Volume per atom and formation energy of crystals that contain praseodymium

This table covers 7 crystals that contain praseodymium. The columns give volume per atom and formation energy, calculated with PBE using VASP. The mean atomic mass is not a result of the calculations. It follows from the formula.

\begin{tabular}{lrrrr}
\hline
crystal & structure & volume per atom (Å³) & mean atomic mass (u) & formation energy (eV/atom) \\
\hline
Pr4Mn2As5 & P-3m1 & 25.0 & 95.3 & -1.11 \\
RbPrMnS4 & P2\_1/c & 27.3 & 58.5 & -1.51 \\
Pr3Co7B2 & P6\_3/mmc & 13.9 & 71.4 & -0.18 \\
Pr2NiPd2Ge5 & Ibam & 19.0 & 91.7 & -0.71 \\
PrCoIrP2 & P3\_221 & 17.2 & 90.8 & -0.96 \\
PrV4Al4Ir4 & I4/mmm & 16.1 & 94.0 & -0.48 \\
Pr2Ni5B4 & C2/m & 12.6 & 56.2 & -0.46 \\
\hline
\end{tabular}

RbPrMnS4 has the largest volume per atom in the table, at 27.3 Å³. Pr2Ni5B4 has the smallest, at 12.6 Å³. The formation energy and the volume per atom tend to move in opposite directions. Pr3Co7B2 and Pr2Ni5B4 go against the tendency. The formation energy is higher for Pr3Co7B2, at -0.18 eV/atom against -0.46 eV/atom. Its volume per atom is still larger, at 13.9 Å³ against 12.6 Å³. Measured volumes are usually slightly smaller than those from PBE. This makes the calculated densities slightly too low.